Listed below are 9 crystals that contain indium and their estimated Vickers hardness and mean nearest-neighbour distance, each computed in the unnamed code with r2SCAN.

```
crystal      structure  estimated Vickers hardness (GPa)  mean nearest-neighbour distance (Å)
AlGaInP3            Cm                               7.0                                 2.39
Ga2InP3         P6_3mc                               7.0                                 2.39
In4PN3           P-43m                               6.8                                 2.24
Ga2InSbAs2        P3m1                               5.1                                 2.54
AlIn3As3N         P3m1                               4.7                                 2.40
In4As3P          P-43m                               4.6                                 2.60
AlGa3In2Sb6       P3m1                               4.2                                 2.69
In6SbAs4P           Cm                               4.2                                 2.63
AlIn3Sb3As         R3m                               3.9                                 2.65
```

Of the crystals listed, AlGa3In2Sb6 has the largest mean nearest-neighbour distance, 2.69 Å, and In4PN3 has the smallest mean nearest-neighbour distance, 2.24 Å. The mean nearest-neighbour distances roughly run against the estimated Vickers hardnesses, with the smaller mean nearest-neighbour distances found mostly among the crystals of higher estimated Vickers hardness. This does not hold for AlGaInP3 compared with In4PN3. With a higher estimated Vickers hardness, 7.0 GPa versus 6.8 GPa, AlGaInP3 nonetheless has a larger mean nearest-neighbour distance, 2.39 Å versus 2.24 Å.

No statement on the synthesis of these crystals is implied by the calculations, and a number of them are hypothetical.